## Calculated density and mean nearest-neighbour distance of crystals of space group Fm-3m

Below are 16 crystals of space group Fm-3m with their density and mean nearest-neighbour distance. The values come from LDA calculations run in Quantum ESPRESSO 7.5. No calculation lies behind the mean atomic mass. It follows directly from the formula.

```
crystal    density (g/cm³)  mean nearest-neighbour distance (Å)  mean atomic mass (u)
Rb2MgZnH6            3.675                               2.0712                 26.67
Na2NbSbO6            4.978                               2.1118                 35.66
K2NbSbO6             5.254                               2.1325                 38.89
Sr2ZrTiO6            5.425                               2.1166                 41.03
Sr2ZnMoO6            6.015                               2.0789                 43.26
Ba2TiNbO6            6.645                               2.1585                 51.14
BaTi2PbO6            7.411                               2.1205                 53.63
CoNi7                9.719                               2.4209                 58.72
Cs2TeCl6             3.928                               2.7680                 67.35
Nb3Al                7.588                               2.7904                 76.43
Ga3Te                6.773                               2.9931                 84.19
WPb3O6               9.802                               2.1675                 90.14
NbMo3               10.178                               2.7222                 95.19
Ca2FeI6              5.425                               2.7659                 99.71
Mo3Te               10.686                               2.7575                103.86
AuMo3               12.966                               2.7219                121.21
```

As a rule here, the mean nearest-neighbour distance is larger in crystals whose mean atomic mass is higher. AuMo3 and Nb3Al go against this. Although AuMo3 has the higher mean atomic mass of the two (121.21 u and 76.43 u), its mean nearest-neighbour distance of 2.7219 Å is smaller than the 2.7904 Å of Nb3Al. Whether all of these crystals can be made is not answered by such calculations. Some exist only on paper.